Band gap and electronic permittivity in crystals that contain aluminium

The table holds calculated band gap and electronic permittivity. It covers 15 crystals that contain aluminium. The calculations used PBEsol in the unnamed plane-wave code.

| crystal | structure | band gap (eV) | electronic relative permittivity |
|---|---|---|---|
| LuYAl2O6 | Imm2 | 4.490 | 4.244 |
| Ba2Al3GaO8 | P3 | 3.735 | 3.160 |
| Al2GaB3N6 | P3m1 | 3.427 | 5.086 |
| Al4GaN5 | I-4 | 3.252 | 4.861 |
| ScAl2InO6 | Cm | 3.222 | 4.058 |
| Al5Ga3N8 | Pm | 3.155 | 5.016 |
| Sc2AlIn2N5 | Cm | 1.830 | 8.587 |
| AlAgO2 | P6_3/mmc | 1.548 | 6.022 |
| AlSe | Pnnm | 1.478 | 7.006 |
| AlPSe2S2 | C2 | 1.471 | 6.274 |
| Al2Ga3InP6 | C2 | 1.457 | 9.934 |
| Al4GaAs5 | I-4 | 1.347 | 10.180 |
| AlAs | zinc blende | 1.344 | 9.527 |
| Al5InP6 | P3m1 | 1.269 | 8.707 |
| YScAlGaN4 | Cm | 1.228 | 8.646 |

The electronic permittivity ranges from 3.160 for Ba2Al3GaO8 to 10.180 for Al4GaAs5. As a rule, the electronic permittivity is lower where the band gap is larger. The rule is not strict. Compare Al2Ga3InP6 and YScAlGaN4. The band gap of Al2Ga3InP6 is larger: 1.457 eV against 1.228 eV. But its electronic permittivity is higher: 9.934 against 8.646. Same band gap, nearly: 1.471 eV for AlPSe2S2, 1.457 eV for Al2Ga3InP6. The electronic permittivity, however, is 6.274 and 9.934. Split the table. The 4 crystals that contain oxygen average 4.371 in electronic permittivity. The others average 7.620.